**Elastic constant C12 and Poisson's ratio across crystals that contain nickel**

Calculated elastic constant C12 and Poisson's ratio for 15 crystals that contain nickel follow. Method: PBEsol, program: unnamed code.

```
crystal       structure  C12 (GPa)  Poisson's ratio
ZnNiSn2           P-3m1       71.3             0.30
Ni2CuSn3           R-3c      101.0             0.32
NiMo3             Pm-3n      150.1             0.31
SrNiGe3            I4mm       60.0             0.27
TiAlNiCu          F-43m      143.2             0.32
CaCoNiGe2         I-4m2       46.8             0.28
Sr3NiO4           Pm-3m       58.3             0.27
Ca2Ni2O5         P4/mmm      197.6             0.37
Al3NiAg            P3m1       79.9             0.26
FeCo4Ni4         I4/mmm       90.6             0.29
Ti3Ni2Mo         P4/mmm      163.6             0.37
NiMoSi     half-Heusler      167.7             0.39
Cd3Ni        Cu3Au type       87.8             0.36
Ni2AgSn         Heusler      154.1             0.40
In2Ni3Ag          P-6m2      107.2             0.33
```

The highest Poisson's ratio in the table belongs to Ni2AgSn (0.40), the lowest to Al3NiAg (0.26). The table shows a tendency for Poisson's ratio to follow elastic constant C12. Crystals with a higher elastic constant C12 mostly have a higher Poisson's ratio. NiMo3 and Cd3Ni break the pattern. Elastic constant C12: 150.1 GPa for NiMo3, 87.8 GPa for Cd3Ni. Poisson's ratio: 0.31 for NiMo3, 0.36 for Cd3Ni, so the Poisson's ratio of NiMo3 is lower. Averaged over the 3 crystals that contain molybdenum, Poisson's ratio is 0.36. Over the remaining crystals it is 0.31.